The table lists mean nearest-neighbour distance and formation energy for 16 crystals of space group P1 that contain oxygen, calculated with PBE in VASP. The mass column is derived from the formula alone.

```
crystal         mean nearest-neighbour distance (Å)  mean atomic mass (u)  formation energy (eV/atom)
LuScSiGeO7                                     1.78                  39.3                     −2.9095
Ti3GeAs4O2                                     2.10                  54.8                     −0.9183
Li2Ga2SiGe3O12                                 1.77                  29.6                     −1.9504
Li2Al2SiGe3O12                                 1.76                  25.3                     −2.2576
Al5InWO12                                      1.90                  32.9                     −2.5168
Si2GePbN4O2                                    1.74                  42.4                     −0.7705
Li2In2SiGe3O12                                 1.79                  34.1                     −1.9078
ZnBe10CdO12                                    1.68                  19.2                     −2.3742
SiGeO4                                         1.67                  27.5                     −2.2033
Ba3SrIn4O10                                    2.23                  62.2                     −2.0597
MgZn2CdO4                                      2.02                  41.4                     −1.6203
TaNbSb2O10                                     1.94                  48.4                     −2.0301
Al3In5O12                                      1.98                  42.4                     −2.0304
Na7AgB4O10                                     1.74                  21.5                     −1.9636
SiGe3C2S2O2                                    1.87                  36.6                     −0.3481
Al3Ga5O12                                      1.92                  31.1                     −2.1933
```

A larger mean nearest-neighbour distance generally goes with a higher mean atomic mass, though not in every case. Al3Ga5O12 and Si2GePbN4O2 break the pattern. Mean nearest-neighbour distance: 1.92 Å for Al3Ga5O12, 1.74 Å for Si2GePbN4O2. Mean atomic mass: 31.1 u for Al3Ga5O12, 42.4 u for Si2GePbN4O2, so the mean atomic mass of Al3Ga5O12 is lower. The largest mean nearest-neighbour distance in the table belongs to Ba3SrIn4O10 (2.23 Å), the smallest to SiGeO4 (1.67 Å).